The table below lists formation energy and minimum direct gap for 9 crystals of space group Amm2. All values were calculated with LDA in GPAW 26.7.0.

| crystal | formation energy (eV/atom) | minimum direct gap (eV) |
|---|---|---|
| KNa5S6 | -0.94 | 1.613 |
| Al4SbAs2P | -0.38 | 0.652 |
| Na5LiS6 | -0.94 | 1.556 |
| KNbO3 | -2.94 | 2.913 |
| SrHf2PbO6 | -3.25 | 3.724 |
| SrZrO3 | -3.65 | 3.688 |
| SrHf2SnO6 | -3.23 | 3.379 |
| MgZn3O4 | -1.98 | 1.312 |
| Al4As3P | -0.50 | 1.278 |

Al4SbAs2P comes out with the highest formation energy, -0.38 eV/atom. At the other end is SrZrO3, with -3.65 eV/atom. Minimum direct gap and formation energy mostly move in opposite directions. Where the minimum direct gap is larger, the formation energy is usually lower. Compare KNa5S6 with MgZn3O4. KNa5S6 has the larger minimum direct gap of the two, 1.613 eV against 1.312 eV. Its formation energy is still higher, -0.94 eV/atom against -1.98 eV/atom. The 5 crystals that contain oxygen have a mean formation energy of -3.01 eV/atom. The others average -0.69 eV/atom.